Calculated band gap, ionisation energy and electron affinity of films that contain selenium

The following table gives 9 films that contain selenium together with their band gap, ionisation energy and electron affinity, as obtained from vdW-DF-cx calculations run in SIESTA 5.4.2. Keep in mind that a different method, PBEsol, was used to relax the crystal structures before these calculations were done.

```
crystal	crystal structure	film	band gap (eV)	ionisation energy (eV)	electron affinity (eV)
MgZnSe2(10-10)	P6_3mc	3.5 Å	2.9	5.99	3.122
Zn4CdSe5(100)	I-4m2	6.1 Å	2.0	5.52	3.527
Zn3Hg2SeS4(010)	Imm2	7.9 Å	1.2	5.38	4.165
GaAgTeSe(010)	Cc	8.6 Å	1.4	5.26	3.868
LiAgSe(100)	P2_1	12.3 Å	1.4	5.01	3.572
CdPbSeS(11-20)	R3m	8.2 Å	1.3	4.84	3.536
SnPb4Se5(100)	I4/mmm	4.3 Å	1.4	4.66	3.276
SnPbSeS(11-20)	R3m	6.3 Å	0.4	4.24	3.866
CsGaSe3(010)	P2_1/c	6.4 Å	2.1	4.11	1.966
```

If you sort the table by band gap, you will find that a larger band gap generally means a smaller electron affinity. Look at GaAgTeSe(010) and CdPbSeS(11-20) to see that the rule is not strict: GaAgTeSe(010) has a larger band gap (1.4 eV against 1.3 eV), but a larger electron affinity (3.868 eV against 3.536 eV). Of all the crystals in the table, MgZnSe2(10-10) has the largest band gap, at 2.9 eV, and SnPbSeS(11-20) the smallest band gap, at 0.4 eV. Taking the mean band gap of the 3 crystals that contain sulfur gives 1.0 eV, and the same mean for all the others gives 1.9 eV.